For 8 point defects in crystals that contain hafnium, maximum gap near the Fermi level and maximum atomic spin moment were calculated with PBEsol, using SIESTA 5.4.2. The table gives the results. These calculations used structures already relaxed with PBE.

```
crystal    crystal structure                                      defect  max. gap near the Fermi level (eV)  max. spin moment of an atom (μB)
Hf3Si3N8                  R3  N vacancy (next to 3 Si), cell of 27 atoms                               1.129                             0.162
Y2Hf2O7                Fd-3m                  Bi-doped, cell of 44 atoms                               2.303                             0.176
ZrHfTi2O8                I-4  Ti vacancy (site 2 of 2), cell of 23 atoms                               2.463                             0.659
HfO2                P4_2/nmc                  Ta-doped, cell of 24 atoms                               3.830                             0.678
ZrHfO4                 P-4m2                Hf vacancy, cell of 23 atoms                               2.991                             0.696
Hf2SiGeO8                I-4                                     6.25% N                               2.805                             0.737
MgHfTa2O8                 P2  Ta vacancy (site 1 of 2), cell of 23 atoms                               3.221                             0.902
HfWO5                   Pmma                 W vacancy, cell of 27 atoms                               1.003                             1.095
```

1.095 μB for the W vacancy in HfWO5 is the largest maximum atomic spin moment listed. The smallest is 0.162 μB, for the N vacancy in Hf3Si3N8. Sorting by maximum atomic spin moment does not bring out any clear order in maximum gap near the Fermi level.